**A table of effective electron mass, effective hole mass and band gap for crystals that contain selenium**

This table collects calculated values for 6 crystals that contain selenium. The properties shown are effective electron mass, effective hole mass and band gap, and every value comes from r2SCAN+rVV10 calculations in the unnamed plane-wave code. Before these calculations, the crystal structures had been relaxed with PBE+D3(BJ).

\begin{tabular}{lrrr}
\hline
crystal & electron mass (mₑ) & hole mass (mₑ) & band gap (eV) \\
\hline
Ga2TeSe (P3m1) & 0.119 & 0.177 & 0.509 \\
In4TeSe2S (Cm) & 0.105 & 0.179 & 0.623 \\
InSe (P-6m2) & 0.100 & 0.182 & 0.684 \\
W2Mo2SeS7 (Pm) & 0.611 & 0.684 & 0.853 \\
Ga4TeSe3 (P3m1) & 0.120 & 0.219 & 0.863 \\
Ga9In3TeSe2S9 (P31m) & 0.194 & 0.392 & 1.444 \\
\hline
\end{tabular}

As a rule, crystals with a larger effective hole mass also have a larger effective electron mass, though the rule does not hold in every case. We can see an exception when we compare InSe with Ga2TeSe. InSe has the larger effective hole mass (0.182 mₑ against 0.177 mₑ), and yet its effective electron mass of 0.100 mₑ is smaller than the 0.119 mₑ of Ga2TeSe. Taking the mean effective electron mass over the 3 crystals that contain sulfur gives 0.303 mₑ. For the remaining crystals, the mean is 0.113 mₑ. The effective electron mass spans a range from 0.100 mₑ for InSe up to 0.611 mₑ for W2Mo2SeS7. These are the smallest and largest values in the table.